### Table of density and band gap: crystals that contain oxygen

This table collects 16 crystals that contain oxygen. Their density and band gap were calculated with the unnamed code at the LDA level.

\begin{tabular}{lrrr}
\hline
crystal & structure & density (g/cm³) & band gap (eV) \\
\hline
SiO2 & Im-3m & 1.7 & 5.5 \\
SiO2 & P6\_522 & 1.9 & 5.7 \\
MgO & wurtzite & 2.9 & 3.5 \\
Al2O3 & R-3c & 4.1 & 6.4 \\
SiO2 & rutile & 4.3 & 5.8 \\
SiO2 & P4\_2/mnm & 4.3 & 5.8 \\
Mg2ZnO3 & P-3m1 & 4.9 & 3.4 \\
CrO2 & rutile & 5.2 & 0.0 \\
CrBrO & Pmmn & 5.4 & 0.0 \\
ZnO & P4\_2/mnm & 5.7 & 0.8 \\
La2O3 & P-3m1 & 6.9 & 3.8 \\
SnO2 & P4\_2/mnm & 7.0 & 1.2 \\
GaIn15O24 & C2 & 7.2 & 1.2 \\
CaPd3O4 & Pm-3n & 7.7 & 0.0 \\
PbO2 & P4\_2/mnm & 9.6 & 0.0 \\
IrO2 & rutile & 12.1 & 0.0 \\
\hline
\end{tabular}

Crystals with a higher density tend to have a smaller band gap, though not in every case. The trend does not hold for GaIn15O24 and CrO2. GaIn15O24 has a higher density than CrO2 (7.2 g/cm³ and 5.2 g/cm³). Its band gap of 1.2 eV is still larger than the 0.0 eV of CrO2. The highest density in this set belongs to IrO2 (12.1 g/cm³). The lowest belongs to SiO2 (Im-3m) (1.7 g/cm³). With a density of 6.9 g/cm³ for La2O3 and 7.0 g/cm³ for SnO2, the two are almost equal in density. Their band gap values, 3.8 eV and 1.2 eV, are not. Averaged over the 4 crystals that contain silicon, the density is 3.0 g/cm³. For the remaining crystals it is 6.6 g/cm³.